## Calculated distance to the site's neighbours and change in volume per atom of point defects in crystals that contain tellurium

We calculated the distance to the site's neighbours and change in volume per atom of 10 point defects in crystals that contain tellurium with SevenNet-l3i5, using SevenNet 0.13.0, and the results are listed below.

| crystal | crystal structure | defect | mean distance to neighbours (Å) | change in volume (%) |
|---|---|---|---|---|
| Hg8Te7Se | Pmm2 | 12.5% Al | 2.72 | -1.3 |
| Mg2Cd2Te3Se | C2 | Al-doped, cell of 32 atoms | 2.63 | -1.2 |
| Cd3HgTe4 | R3m | Se-doped, cell of 32 atoms | 2.74 | -1.1 |
| Zr5Te4 | I4/m | 10% Ta | 3.12 | -1.0 |
| HgTe | zinc blende | 12.5% Bi | 2.87 | 0.2 |
| ZnCd2HgTe4 | P3m1 | Bi-doped, cell of 32 atoms | 2.84 | 0.4 |
| AlAgTe2 | I-42d | 12.5% Hg | 2.91 | 0.7 |
| InCuTe2 | I-42d | Br-doped, cell of 32 atoms | 3.00 | 0.9 |
| Ca4Te3Se | Pm-3m | 25% Bi | 3.16 | 1.5 |
| Cd4TeS3 | Amm2 | 8.33% I | 3.01 | 2.4 |

Crystals with a larger change in volume per atom tend to have a larger distance to the site's neighbours as well, though not in every case. Not every pair follows this. For AlAgTe2 with 12.5% Hg the change in volume per atom is 0.7 % and the distance to the site's neighbours is 2.91 Å. For Zr5Te4 with 10% Ta they are -1.0 % and 3.12 Å. So the larger change in volume per atom here comes with the smaller distance to the site's neighbours. Among these crystals, Cd4TeS3 with 8.33% I has the largest change in volume per atom (2.4 %) and Hg8Te7Se with 12.5% Al the smallest (-1.3 %).